# Crystals of space group P4/mmm: computed bulk modulus, elastic constant C11 and mean nearest-neighbour distance

I calculated the bulk modulus, elastic constant C11 and mean nearest-neighbour distance of 9 crystals of space group P4/mmm with PBE in VASP 6.6.1. The results are in the table.

```
crystal,bulk modulus (GPa),C11 (GPa),mean nearest-neighbour distance (Å)
Mg2CdSbCl3,43.0,77.0,2.760
Mg2CdAsCl3,49.0,86.4,2.665
Mg2CdPCl3,52.5,92.3,2.619
TiAl5CoMo,135.1,184.1,2.649
TiNbAl5Co,126.5,195.3,2.681
HfTiPb2O6,168.8,287.1,2.161
YInN2,151.0,294.7,2.412
NiRuSi2,216.2,319.5,2.479
TaNi2Ru,237.1,342.2,2.628
```

As a tendency, a higher elastic constant C11 goes with a higher bulk modulus. Compare TiNbAl5Co with TiAl5CoMo: elastic constant C11 195.3 GPa against 184.1 GPa, bulk modulus 126.5 GPa against 135.1 GPa. The elastic constant C11 of TiNbAl5Co is higher, and still its bulk modulus is lower. Split the table by whether the crystals contain cadmium: the 3 that do average 48.2 GPa in bulk modulus, the others 172.4 GPa. With one element replaced by the next down its group, the bulk modulus falls throughout: Mg2CdPCl3 52.5 GPa, Mg2CdAsCl3 49.0 GPa, Mg2CdSbCl3 43.0 GPa. TaNi2Ru has the highest bulk modulus in the table (237.1 GPa). The lowest bulk modulus belongs to Mg2CdSbCl3 (43.0 GPa).